Crystals that contain chromium and their densities of states near the Fermi level

Here are 8 crystals that contain chromium. The columns show densities of states near the Fermi level. These are calculated values. The method is LDA, and the program is CP2K 2026.2. Before these calculations, the structures were relaxed. The method for that step was PBEsol. The mean atomic mass is known from the formula alone. The calculations do not produce it.

```
crystal      structure  mean atomic mass (u)  DOS within 0.2 eV of the Fermi level (states/eV per atom)
CrB4              Immm                    19                                                       0.10
Cr2Se3             R-3                    68                                                       0.17
Cr2Te3             R-3                    97                                                       0.33
CrMoCN           P-6m2                    43                                                       0.37
CrGe       zinc blende                    62                                                       0.73
Cr4AlGeC2        P-6m2                    41                                                       0.90
Cr4AlPbC2        P-6m2                    58                                                       0.93
Cr4AlSnC2        P-6m2                    47                                                       0.94
```

Among these crystals, Cr4AlSnC2 has the highest density of states near the Fermi level. CrB4 has the lowest one. There is no clear trend between the density of states near the Fermi level and the mean atomic mass. High and low values are mixed.

Here the density of states near the Fermi level goes up and down: Cr4AlGeC2 0.90 states/eV per atom, Cr4AlSnC2 0.94 states/eV per atom, Cr4AlPbC2 0.93 states/eV per atom. The only change is one element, going down its group. The mean density of states near the Fermi level is 0.92 states/eV per atom for the 3 crystals that contain aluminium. It is 0.34 states/eV per atom for the remaining ones.